# Computed distance to the site's neighbours, maximum gap near the Fermi level and change in volume per atom of point defects in crystals that contain arsenic

This table lists the distance to the site's neighbours, maximum gap near the Fermi level and change in volume per atom of 9 point defects in crystals that contain arsenic, as calculated with r2SCAN+D3(BJ) in VASP.

```
crystal    crystal structure                      defect  mean distance to neighbours (Å)  max. gap near the Fermi level (eV)  change in volume (%)
As2S3                   C2/m                      25% Sn                             2.60                                0.21                   3.5
Sb2AsS2                 C2/m  Bi-doped, cell of 30 atoms                             2.86                                0.33                   2.5
B3SbAs2                 P3m1  Te-doped, cell of 24 atoms                             2.26                                0.83                   2.4
GaIn2AsP2               P3m1  Pb-doped, cell of 36 atoms                             2.69                                0.31                   1.4
TiZnAs2S8                 C2                     12.5% P                             2.21                                0.24                   1.2
Sn2AsPCl2                 Pm                       25% S                             2.56                                1.61                   0.5
Bi4As2Se3              P-3m1  Sn-doped, cell of 36 atoms                             3.04                                0.48                  −0.1
Ga5SbAs4                 R3m  Zn-doped, cell of 30 atoms                             2.44                                0.32                  −0.5
As2Te3                  R-3m  In-doped, cell of 35 atoms                             2.83                                0.21                  −1.0
```

The largest change in volume per atom in the table belongs to As2S3 with 25% Sn (3.5 %), the smallest to In-doped As2Te3 (−1.0 %). There is no clear link between distance to the site's neighbours and change in volume per atom among these crystals. Of the crystals in the table, 3 contain sulfur. Their mean change in volume per atom is 2.4 %, while the remaining ones average 0.4 %. The distance to the site's neighbours of Bi-doped Sb2AsS2 is 2.86 Å, close to the 2.83 Å of In-doped As2Te3, yet the change in volume per atom is 2.5 % against −1.0 %.